Using r2SCAN in GPAW 26.7.0, we calculated the density and mean nearest-neighbour distance of 20 crystals of space group P4/mmm that contain bromine, and the results are listed below. Unlike the other columns, the mean atomic mass comes straight from the formula rather than from the calculations.

| crystal | density (g/cm³) | mean nearest-neighbour distance (Å) | mean atomic mass (u) |
|---|---|---|---|
| Na2BrF | 2.94 | 2.71 | 36 |
| NaLiBr2 | 3.30 | 2.88 | 47 |
| SrLi4Se2Br2 | 3.11 | 2.63 | 48 |
| Li2IBr | 3.77 | 2.88 | 55 |
| Li2PdBr4 | 3.99 | 2.63 | 63 |
| NaYAsBr | 4.40 | 2.88 | 67 |
| ZnCd2Br4F2 | 4.34 | 2.34 | 72 |
| CuAgBr2 | 6.23 | 2.81 | 83 |
| K2PtBr4 | 4.17 | 2.72 | 85 |
| Ag2PdBr4 | 5.77 | 2.63 | 92 |
| CsPbBrCl2 | 4.27 | 3.10 | 98 |
| CsSnIBrCl | 4.00 | 3.12 | 99 |
| Cs2PdBr4 | 3.82 | 2.82 | 99 |
| Ag2IBr | 6.58 | 2.96 | 106 |
| Cs2CdPbBr6 | 4.64 | 3.04 | 106 |
| Cs2SnPbBr6 | 4.36 | 3.17 | 107 |
| CsCdI2Br | 4.83 | 3.12 | 116 |
| CsSnI2Br | 4.28 | 3.26 | 117 |
| CsPbIBr2 | 4.63 | 3.26 | 125 |
| Tl2IBr | 6.27 | 3.44 | 154 |

- Of all entries, Ag2IBr has the highest density at 6.58 g/cm³, and Na2BrF has the lowest density at 2.94 g/cm³.
- A higher mean atomic mass mostly comes with a higher density in this table, though not in every case.
- Exceptions exist. For CsSnI2Br, the mean atomic mass is 117 u and the density 4.28 g/cm³, for CuAgBr2 they are 83 u and 6.23 g/cm³, so the mean atomic mass of CsSnI2Br is higher while its density is lower.
- Why is CsSnI2Br less dense than CuAgBr2 when its atoms are heavier? Its volume per atom is 45.5 Å³, while that of CuAgBr2 is 22.1 Å³. With density equal to mean atomic mass over volume per atom, the larger volume outweighs the extra mass.